Calculations with MACE-MPA-0 in MACE 0.3.16 gave the mean nearest-neighbour distance and formation energy of 7 crystals of two elements, which are listed in the table. Mean atomic masses were taken from the formulas, not from the calculations.

| crystal | structure | mean nearest-neighbour distance (Å) | formation energy (eV/atom) | mean atomic mass (u) |
|---|---|---|---|---|
| Ag3O4 | P2_1/c | 2.064 | -0.1590 | 55 |
| Sn2O | I4_1/amd | 2.374 | -0.5959 | 84 |
| ZrAs2 | Pnma | 2.739 | -0.8237 | 80 |
| Ga3Ge2 | P4/mbm | 2.758 | 0.1461 | 71 |
| Nb3Mo | Cmcm | 2.794 | -0.0528 | 94 |
| Ta3Te4 | P6_3/m | 2.803 | -0.2851 | 150 |
| Nb8Au | I4/mmm | 2.847 | -0.0436 | 104 |

- In most pairs of crystals, the one with the higher mean atomic mass also had the larger mean nearest-neighbour distance.
- Sn2O and Ga3Ge2 did not fit this. The mean atomic mass of Sn2O was higher (84 u against 71 u), but its mean nearest-neighbour distance, 2.374 Å, was smaller than the 2.758 Å of Ga3Ge2.
- The mean nearest-neighbour distance was largest for Nb8Au and smallest for Ag3O4, with values of 2.847 Å and 2.064 Å.